## Mean nearest-neighbour distance and density across a set of crystals of space group C2/m

In UPET, with PET-MAD-S 1.6+D3(BJ), the mean nearest-neighbour distance and density were calculated for 11 crystals of space group C2/m, and the table reports the results. From the formula alone follows the mean atomic mass, which is therefore not a calculated quantity.

```
crystal      mean nearest-neighbour distance (Å)  mean atomic mass (u)  density (g/cm³)
Y2Sc2InN5                                  2.267                    45            5.859
HfMo2O8                                    1.783                    45            5.164
Sb4Te3Se3                                  2.877                   111            6.049
Bi4Sb2Te9                                  3.048                   149            7.179
TiO2                                       1.847                    27            3.751
Zr4Hf3SnS16                                2.550                    64            4.671
RbK5F6                                     2.627                    33            2.869
Ti2Sn3S10                                  2.478                    51            3.967
As2Te3                                     2.861                   107            6.244
AlWO4                                      1.890                    46            7.727
Ti3Br2Cl4F6                                2.077                    37            2.667
```

In general, a larger mean nearest-neighbour distance goes with a higher mean atomic mass in this table. With a mean nearest-neighbour distance of 2.627 Å, RbK5F6 exceeds AlWO4 (1.890 Å) in this respect, yet the mean atomic mass of RbK5F6, 33 u, is lower than that of AlWO4, 46 u. The mean nearest-neighbour distance ranges from 1.783 Å for HfMo2O8 to 3.048 Å for Bi4Sb2Te9.